Longitudinal speed of sound, phonon-limited resistivity at 300 K and density for a set of crystals of two elements

Here we give the longitudinal speed of sound, phonon-limited resistivity at 300 K and density of 9 crystals of two elements. The values come from PBEsol calculations in the unnamed plane-wave code.

| crystal | structure | longitudinal speed of sound (km/s) | resistivity from phonons at 300 K (μΩ cm) | density (g/cm³) |
|---|---|---|---|---|
| Al4Pt | I4/mmm | 5.2 | 8 | 6.500 |
| Co2P | antifluorite | 7.4 | 5 | 7.474 |
| AlRh | CsCl type | 6.5 | 4 | 8.216 |
| Ti3Mo5 | Im-3m | 5.4 | 17 | 8.495 |
| AgMo3 | Cu3Au type | 5.9 | 12 | 10.685 |
| Ta3Mo5 | Im-3m | 5.4 | 4 | 13.217 |
| ZrOs | CsCl type | 5.2 | 4 | 13.652 |
| Ta3Pd | Pm-3n | 4.7 | 114 | 15.926 |
| AlPt7 | Fm-3m | 4.4 | 14 | 19.492 |

In most cases, a crystal with a higher density has a lower longitudinal speed of sound. This is a tendency, not a law. Al4Pt and AgMo3 are a counterexample. With 10.685 g/cm³ against 6.500 g/cm³, AgMo3 has the higher density. But its longitudinal speed of sound is higher: 5.9 km/s, against 5.2 km/s for Al4Pt. The density ranges from 6.500 g/cm³ for Al4Pt to 19.492 g/cm³ for AlPt7.